Net spin moments per atom of crystals that contain fluorine

The net spin moments per atom given here for 6 crystals that contain fluorine are calculated values, obtained with r2SCAN in VASP. Relaxation of the crystal structures had been carried out with PBE+U before these calculations. The mean atomic mass listed in the table is obtained from the formula alone.

| crystal | structure | mean atomic mass (u) | net moment per atom (μB) |
|---|---|---|---|
| NaLi2NiF6 | P2_1/c | 21.0 | 0.30 |
| Ca2VOF6 | Cc | 26.1 | 0.10 |
| NaMnGaF6 | P-31c | 29.1 | 0.56 |
| Rb3V2F9 | P6_3/mmc | 37.8 | 0.29 |
| VAg2O3F | C2/c | 47.7 | 0.00 |
| MnTlAg2F7 | Imma | 55.3 | 0.00 |

In most cases, the net spin moment per atom is smaller where the mean atomic mass is higher. The tendency is not followed by NaMnGaF6 and NaLi2NiF6. Although the mean atomic mass of NaMnGaF6 is higher (29.1 u against 21.0 u), its net spin moment per atom is larger than that of NaLi2NiF6 (0.56 μB against 0.30 μB). It cannot be concluded from these calculations that all of the crystals can be made. Some exist only on paper.